Calculated density of states near the Fermi level and surface energy of films that contain zirconium

I calculated density of states near the Fermi level and surface energy for 12 films that contain zirconium with PBEsol, using VASP 6.6.1. The results are collected in the table below.

| crystal | crystal structure | film | DOS within 0.2 eV of the Fermi level (states/eV per atom) | surface energy (J/m²) |
|---|---|---|---|---|
| ZrHf2C3(001) | Immm | 4.9 Å | 0.529 | 4.0 |
| Zr2Hf2C3N(11-20) | R-3m | 8.2 Å | 0.277 | 3.5 |
| ZrNbC2(11-20) | R-3m | 6.4 Å | 0.448 | 3.4 |
| ZrTi4N5(001) | Immm | 7.6 Å | 0.521 | 3.0 |
| Zr2Hf3TiN6(100) | C2/m | 14.2 Å | 0.448 | 2.9 |
| ZrHfCu(100) | I4mm | 9.5 Å | 0.972 | 2.2 |
| ZrWSi2(010) | Pmc2_1 | 5.0 Å | 0.480 | 2.1 |
| Zr2Pd(100) | I4/mmm | 6.6 Å | 1.049 | 2.1 |
| ZrNb(001) | P2_1/m | 11.3 Å | 1.354 | 1.8 |
| ZrNi(010) | Cmcm | 14.8 Å | 0.886 | 1.7 |
| MgZrGaRu(110) | F-43m | 4.5 Å | 1.295 | 1.5 |
| ScZrGa2(110) | Pmmm | 4.8 Å | 1.005 | 1.5 |

Among the entries, 3 crystals contain carbon. Their mean surface energy comes to 3.6 J/m², while the remaining crystals give 2.1 J/m². On the whole, a higher density of states near the Fermi level goes with a lower surface energy in this table.

An exception is ZrHf2C3(001): its density of states near the Fermi level (0.529 states/eV per atom) is higher than that of Zr2Hf3TiN6(100) (0.448 states/eV per atom), yet its surface energy (4.0 J/m²) is higher than that of Zr2Hf3TiN6(100) (2.9 J/m²). Another exception concerns Zr2Pd(100) and ZrNi(010): Zr2Pd(100) has the higher density of states near the Fermi level (1.049 states/eV per atom against 0.886 states/eV per atom), yet its surface energy is higher than that of ZrNi(010) (2.1 J/m² against 1.7 J/m²).